Data for films with (11-20) faces: surface energy and mean nearest-neighbour distance

For 9 films with (11-20) faces, the surface energy and mean nearest-neighbour distance were calculated with PET-OMat-S, using UPET. The values are given in the table below.

```
crystal	crystal structure	film	surface energy (J/m²)	mean nearest-neighbour distance (Å)
AlGaAsN(11-20)	P3m1	10.6 Å	-0.230	2.047
Al3Ga2Sb4P(11-20)	R3m	4.2 Å	0.407	2.543
K2PtC2(11-20)	P-3m1	10.2 Å	0.303	2.062
NaBiS2(11-20)	R-3m	4.0 Å	0.236	2.595
AlCo(11-20)	R-3m	6.7 Å	1.868	2.434
PtRu(11-20)	WC type	5.5 Å	2.294	2.561
Hf3NbC4(11-20)	R-3m	6.5 Å	3.158	2.124
InCuO2(11-20)	P3m1	8.6 Å	0.456	1.995
KLiNb2Se4(11-20)	P-3m1	3.5 Å	0.716	2.646
```

No consistent connection is found between the surface energy and the mean nearest-neighbour distance of the crystals listed. The highest surface energy in the table is found for Hf3NbC4(11-20) (3.158 J/m²), the lowest for AlGaAsN(11-20) (-0.230 J/m²).